# Calculated volume per atom, bulk modulus and formation energy for crystals of space group Cm

The volume per atom, bulk modulus and formation energy shown here for 15 crystals of space group Cm were obtained by calculation, with SevenNet-l3i5+D3(BJ) as the method and SevenNet as the program.

| crystal | volume per atom (Å³) | bulk modulus (GPa) | formation energy (eV/atom) |
|---|---|---|---|
| Sc3AlIn2N6 | 11.4 | 201 | -1.1625 |
| ScTaNbAlO8 | 13.0 | 170 | -2.9559 |
| Sc2TaNbO8 | 13.9 | 161 | -3.1050 |
| ZnSiO3 | 10.0 | 121 | -2.0223 |
| HfZn2SnO6 | 12.5 | 120 | -2.1335 |
| Zn8TeSeS6 | 21.0 | 69 | -0.7543 |
| Zn7HgSe2S6 | 21.1 | 69 | -0.7217 |
| Al2GaInSbAs3 | 25.9 | 60 | -0.2376 |
| AlGaIn2Sb4 | 31.7 | 44 | -0.0596 |
| Bi2Sb2Se3S3 | 25.4 | 32 | -0.3726 |
| Ga7InSe8 | 25.1 | 31 | -0.5447 |
| Ta3Nb3Br16 | 25.5 | 30 | -1.0949 |
| GaIn7Se8 | 29.1 | 28 | -0.4880 |
| SiGe2P3 | 19.9 | 27 | -0.0517 |
| Ga3In5Te3Se5 | 30.1 | 25 | -0.4039 |

If we compare the bulk modulus with the volume per atom, the one generally rises as the other falls, though not in every case. Al2GaInSbAs3 does not fit this tendency: its bulk modulus is higher than that of SiGe2P3 (60 GPa against 27 GPa), yet its volume per atom is larger (25.9 Å³ against 19.9 Å³). If we separate out the 3 crystals that contain scandium, their mean bulk modulus is 177 GPa, against 55 GPa for the rest.